This table covers 17 crystals of two elements. The density of states near the Fermi level and net spin moment per atom shown for each were computed with rSCAN, and the runs were done in VASP 6.6.1. Structure relaxation had been done separately, with PBEsol.

```
crystal           DOS within 0.2 eV of the Fermi level (states/eV per atom)  net moment per atom (μB)
GdZn (CsCl type)                                                      0.667                       3.8
MnSe (NiAs type)                                                      0.488                       2.2
Co3Ru (R-3m)                                                          0.958                       1.5
GdPt5 (P6/mmm)                                                        0.688                       1.2
AlFe (P2_13)                                                          0.452                       1.0
CoNi3 (P4/mmm)                                                        0.894                       1.0
CoCu (C2)                                                             0.573                       0.9
FeAs (NiAs type)                                                      0.923                       0.8
CoPd3 (P4/mmm)                                                        0.808                       0.8
VGa3 (Pm-3n)                                                          0.549                       0.7
MoO2 (rutile)                                                         0.198                       0.7
Mn3Ga (I4/mmm)                                                        0.552                       0.5
CoCu3 (Cmmm)                                                          0.495                       0.5
CoCu5 (R-3m)                                                          0.344                       0.3
CoRu3 (Pmm2)                                                          0.930                       0.2
NiCu (C2)                                                             0.819                       0.2
Ti3Co (P4/mmm)                                                        0.961                       0.2
```

In this table, Ti3Co has the highest density of states near the Fermi level, at 0.961 states/eV per atom, and MoO2 the lowest, at 0.198 states/eV per atom. The density of states near the Fermi level and the net spin moment per atom do not show any clear connection across these crystals.